The values in this table are calculated maximum gap near the Fermi level and maximum atomic spin moment for 15 point defects in crystals that contain silicon, obtained with PBEsol as implemented in GPAW.

| crystal | crystal structure | defect | max. gap near the Fermi level (eV) | max. spin moment of an atom (μB) |
|---|---|---|---|---|
| Mg2Si | antifluorite | Mg vacancy, cell of 23 atoms | 0.25 | 0.00 |
| HfSiSn2O8 | Cmmm | P-doped, cell of 24 atoms | 0.56 | 0.31 |
| Si2P2S | Cmc2_1 | P vacancy, cell of 29 atoms | 0.55 | 0.17 |
| TiSiO4 | Cmmm | N-doped, cell of 24 atoms | 0.67 | 0.21 |
| Si2SnO6 | C2 | Sn vacancy, cell of 35 atoms | 2.32 | 0.48 |
| Si3Ge3N8 | P-6 | N vacancy (next to 3 Si), cell of 27 atoms | 2.14 | 0.10 |
| MgSiN2 | Pna2_1 | N vacancy (site 2 of 2), cell of 31 atoms | 2.13 | 0.14 |
| Si3Bi4O12 | I-43d | Si-on-Bi antisite, cell of 38 atoms | 1.62 | 0.33 |
| SiC3 | R3m | N-doped, −0.75% biaxial strain in the (0001) plane, cell of 28 atoms | 0.37 | 0.20 |
| SiN2 | Pa-3 | Se-doped, cell of 24 atoms | 2.59 | 0.20 |
| Si2N2O | Cmc2_1 | 25% P | 3.15 | 0.29 |
| SnSiO4 | I-4 | Bi-doped, cell of 30 atoms | 1.83 | 0.12 |
| TiSiC2 | R3m | Ti vacancy, cell of 27 atoms | 0.31 | 0.22 |
| SiO2 | C2/c | Sb-doped, cell of 24 atoms | 3.49 | 0.22 |
| Ge2SiN4 | I-42d | In-doped, cell of 28 atoms | 2.12 | 0.06 |

The largest maximum atomic spin moment in the table belongs to the Sn vacancy in Si2SnO6, at 0.48 μB, and the smallest to the Mg vacancy in Mg2Si, at 0.00 μB. Within this table, the maximum gap near the Fermi level does not follow the maximum atomic spin moment in any clear way. Averaged over the 7 crystals that contain oxygen, the maximum atomic spin moment is 0.28 μB. For the rest it is 0.14 μB.